## Density and volume per atom across crystals of space group P-4m2

The following table gives density and volume per atom for 9 crystals of space group P-4m2. The values were obtained from PBE calculations performed with Quantum ESPRESSO 7.5. The mean atomic mass requires no calculation beyond the formula and is given for reference.

| crystal | mean atomic mass (u) | density (g/cm³) | volume per atom (Å³) |
|---|---|---|---|
| B2AsN | 28 | 4.74 | 9.7 |
| Hf3NbO8 | 63 | 9.38 | 11.2 |
| Zr3GeO8 | 40 | 5.79 | 11.3 |
| Al2AsN | 36 | 3.71 | 16.0 |
| Ga2AsN | 57 | 5.55 | 17.1 |
| Ga4BiAs3 | 89 | 5.70 | 26.0 |
| AlSb3P4 | 65 | 4.04 | 26.5 |
| ZnHgSe2 | 106 | 6.54 | 26.9 |
| Ge2SnPb | 118 | 6.15 | 31.8 |

The table shows a tendency for mean atomic mass and volume per atom to increase together: where the mean atomic mass is higher, the volume per atom is mostly larger. The tendency does not hold for Hf3NbO8 compared with Al2AsN. Although the mean atomic mass of Hf3NbO8 is higher, 63 u as opposed to 36 u, its volume per atom of 11.2 Å³ is smaller than the 16.0 Å³ of Al2AsN. Of all entries, the volume per atom is largest for Ge2SnPb, at 31.8 Å³, and smallest for B2AsN, at 9.7 Å³. The group series B2AsN 9.7 Å³, Al2AsN 16.0 Å³, Ga2AsN 17.1 Å³ shows a steady increase in volume per atom from each member to the next. Averaged over the 3 crystals that contain nitrogen, the volume per atom is 14.3 Å³. For the remaining crystals the mean is 22.3 Å³.